## Crystals of three elements: bulk modulus, longitudinal speed of sound, density and Poisson's ratio

Below are bulk modulus, longitudinal speed of sound, density and Poisson's ratio of 12 crystals of three elements. All values come from PET-OMAD-S calculations in UPET 0.3.1.

```json
[
  {"crystal": "Li4H3Cl (Pm-3m)", "bulk modulus (GPa)": 33.05, "longitudinal speed of sound (km/s)": 7.7, "density (g/cm³)": 1.215, "Poisson's ratio": 0.162},
  {"crystal": "NaCaP (P-62m)", "bulk modulus (GPa)": 43.01, "longitudinal speed of sound (km/s)": 6.0, "density (g/cm³)": 2.347, "Poisson's ratio": 0.216},
  {"crystal": "Cs3KI4 (Pm-3m)", "bulk modulus (GPa)": 9.30, "longitudinal speed of sound (km/s)": 2.0, "density (g/cm³)": 3.694, "Poisson's ratio": 0.309},
  {"crystal": "MgBe3Se4 (P-43m)", "bulk modulus (GPa)": 66.84, "longitudinal speed of sound (km/s)": 5.3, "density (g/cm³)": 3.999, "Poisson's ratio": 0.278},
  {"crystal": "Y2PS (P4/mmm)", "bulk modulus (GPa)": 94.26, "longitudinal speed of sound (km/s)": 5.9, "density (g/cm³)": 4.722, "Poisson's ratio": 0.264},
  {"crystal": "Mg6Bi3Sb (Cm)", "bulk modulus (GPa)": 38.21, "longitudinal speed of sound (km/s)": 3.3, "density (g/cm³)": 5.486, "Poisson's ratio": 0.317},
  {"crystal": "GaIn2Sb3 (Imm2)", "bulk modulus (GPa)": 44.78, "longitudinal speed of sound (km/s)": 3.6, "density (g/cm³)": 5.666, "Poisson's ratio": 0.289},
  {"crystal": "Al4Co3Ru (Im-3m)", "bulk modulus (GPa)": 186.24, "longitudinal speed of sound (km/s)": 7.1, "density (g/cm³)": 6.799, "Poisson's ratio": 0.233},
  {"crystal": "GaIn2Te3 (P-3m1)", "bulk modulus (GPa)": 46.78, "longitudinal speed of sound (km/s)": 3.2, "density (g/cm³)": 6.865, "Poisson's ratio": 0.324},
  {"crystal": "Hg4SeS3 (P-43m)", "bulk modulus (GPa)": 55.45, "longitudinal speed of sound (km/s)": 3.1, "density (g/cm³)": 7.752, "Poisson's ratio": 0.385},
  {"crystal": "Hg5Te2Se3 (R3m)", "bulk modulus (GPa)": 45.34, "longitudinal speed of sound (km/s)": 2.8, "density (g/cm³)": 7.971, "Poisson's ratio": 0.377},
  {"crystal": "TaNbW2 (Pmmm)", "bulk modulus (GPa)": 224.36, "longitudinal speed of sound (km/s)": 4.4, "density (g/cm³)": 16.123, "Poisson's ratio": 0.366}
]
```

The Poisson's ratio and the density largely follow each other: a higher Poisson's ratio usually comes with a higher density. Against this tendency, Cs3KI4 has a higher Poisson's ratio than Al4Co3Ru (0.309 against 0.233) and still a lower density (3.694 g/cm³ against 6.799 g/cm³).